The formation energy, volume per atom and density of crystals of space group Imm2 that contain nitrogen

Using PBEsol in Quantum ESPRESSO, I worked out the formation energy, volume per atom and density for 10 crystals of space group Imm2 that contain nitrogen, and these calculated values make up the table below.

| crystal | formation energy (eV/atom) | volume per atom (Å³) | density (g/cm³) |
|---|---|---|---|
| TiMoN2 | -1.27 | 9.58 | 7.45 |
| W2MoN3 | -0.39 | 10.02 | 13.97 |
| HfTi2CN2 | -1.63 | 10.29 | 8.45 |
| TiNb2CN2 | -1.26 | 10.30 | 7.35 |
| ZrHfTi2NbN5 | -1.79 | 10.52 | 8.34 |
| Ta2NbN3 | -1.37 | 10.63 | 12.93 |
| HfTi7N4 | -1.46 | 12.43 | 6.34 |
| GaIn4Sb3N2 | 0.07 | 23.90 | 6.41 |
| AlIn2Sb2N | -0.04 | 24.35 | 5.84 |
| Al2In5As6N | -0.16 | 24.44 | 5.30 |

The density ranges from 5.30 g/cm³ for Al2In5As6N up to 13.97 g/cm³ for W2MoN3. Crystals whose volume per atom is larger mostly turn out to have a lower density. Ta2NbN3 goes against this. Its volume per atom is larger than that of TiMoN2 (10.63 Å³ against 9.58 Å³), yet its density is higher (12.93 g/cm³ against 7.45 g/cm³). It may seem surprising that Ta2NbN3 is denser than TiMoN2 when its volume per atom is larger. The explanation is that its atoms are heavier on average, 82.80 u compared with 42.96 u, and since density is mean atomic mass over volume per atom, this is enough to give Ta2NbN3 the higher density. Taking the 3 crystals that contain indium on their own gives a mean density of 5.85 g/cm³, while the rest of the table averages 9.26 g/cm³.